**Table of band gaps for crystals that contain aluminium**

The table lists the band gaps of 16 crystals that contain aluminium, calculated with HSE06 in PySCF. Structural relaxation had been done separately, with r2SCAN. Unlike the other columns, the mean atomic mass was fixed by the formula alone.

| crystal | structure | band gap (eV) | mean atomic mass (u) |
|---|---|---|---|
| AlGa2InSb4 | Pmm2 | 0.74 | 96.04 |
| AlGa3Sb4 | Amm2 | 0.78 | 90.40 |
| AlInSbAs | R3m | 0.21 | 84.62 |
| AlInSbP | P3m1 | 0.59 | 73.63 |
| AlInSbP | Pmm2 | 0.82 | 73.63 |
| Al2In2SbAsP2 | Pm | 1.05 | 67.78 |
| Ga3AlAs4 | Amm2 | 1.43 | 66.98 |
| Al3SbAs2 | I-4m2 | 1.87 | 58.76 |
| Al2SbP | R3m | 1.05 | 51.67 |
| Al2GaP3 | P3m1 | 2.30 | 36.10 |
| AlGaPN | Pmn2_1 | 0.53 | 35.42 |
| GaAlN2 | P3m1 | 4.08 | 31.18 |
| AlP | zinc blende | 2.42 | 28.98 |
| Al3GaPN3 | Pm | 1.34 | 27.96 |
| GaAl3N4 | P-4m2 | 4.47 | 25.84 |
| ScAlN2 | P4/mmm | 1.81 | 24.99 |

Crystals with a higher mean atomic mass mostly had a smaller band gap. Al2In2SbAsP2 and AlGaPN went against this. Al2In2SbAsP2 had the higher mean atomic mass, 67.78 u against 35.42 u, but its band gap, 1.05 eV, was larger than the 0.53 eV of AlGaPN. Al2GaP3 and Al3GaPN3 likewise departed from the tendency. With 36.10 u, Al2GaP3 had a higher mean atomic mass than Al3GaPN3, which had 27.96 u, but the band gap of Al2GaP3 (2.30 eV) was larger than that of Al3GaPN3 (1.34 eV). Across the table, the 8 crystals that contain antimony had a mean band gap of 0.89 eV, and the others one of 2.30 eV. Although Al2GaP3 and AlGaPN were nearly equal in mean atomic mass (36.10 u, 35.42 u), the band gap was 2.30 eV for Al2GaP3 and 0.53 eV for AlGaPN.